### Values of maximum atomic spin moment, change in volume per atom, distance to the site's neighbours and density of states near the Fermi level for point defects in crystals that contain bismuth

The following table covers 7 point defects in crystals that contain bismuth. It shows their calculated maximum atomic spin moment, change in volume per atom, distance to the site's neighbours and density of states near the Fermi level, obtained with PBEsol in the unnamed plane-wave code.

```
crystal	crystal structure	defect	max. spin moment of an atom (μB)	change in volume (%)	mean distance to neighbours (Å)	DOS within 0.4 eV of the Fermi level (states/eV per atom)
FeBi2	I4/mcm	Sn-doped, cell of 24 atoms	2.467	-0.722	3.31	0.91
GaFe6Bi	P-6m2	Mn-doped, cell of 24 atoms	2.346	-0.153	2.63	0.80
In2Ni6BiSb	Pmm2	8.33% Mn	2.478	1.367	2.62	0.65
RbFe2Bi2	I4/mmm	10% Sb	2.231	-0.511	2.61	0.53
FeRuBi2O6	R3	Pb-doped, cell of 40 atoms	3.368	3.178	2.39	0.58
Gd2BiO2	I4/mmm	25% F	6.789	-2.109	2.36	0.71
Ba2Mn2Bi2O	P6_3/mmc	8.33% Ga	3.509	-0.078	1.99	0.38
```

For most crystals here, the density of states near the Fermi level and the distance to the site's neighbours change in the same direction. A higher density of states near the Fermi level usually comes with a larger distance to the site's neighbours. The tendency does not hold everywhere. Take Gd2BiO2 with 25% F and RbFe2Bi2 with 10% Sb. The density of states near the Fermi level of Gd2BiO2 with 25% F is 0.71 states/eV per atom and that of RbFe2Bi2 with 10% Sb is 0.53 states/eV per atom, so Gd2BiO2 with 25% F has the higher density of states near the Fermi level. Even so, the distance to the site's neighbours of Gd2BiO2 with 25% F is smaller than that of RbFe2Bi2 with 10% Sb, 2.36 Å compared with 2.61 Å. The 3 crystals that contain oxygen have a mean density of states near the Fermi level of 0.56 states/eV per atom. For the rest, the mean is 0.72 states/eV per atom. Sn-doped FeBi2 has the highest density of states near the Fermi level in the table, 0.91 states/eV per atom. At the other end, Ba2Mn2Bi2O with 8.33% Ga has the lowest density of states near the Fermi level, 0.38 states/eV per atom.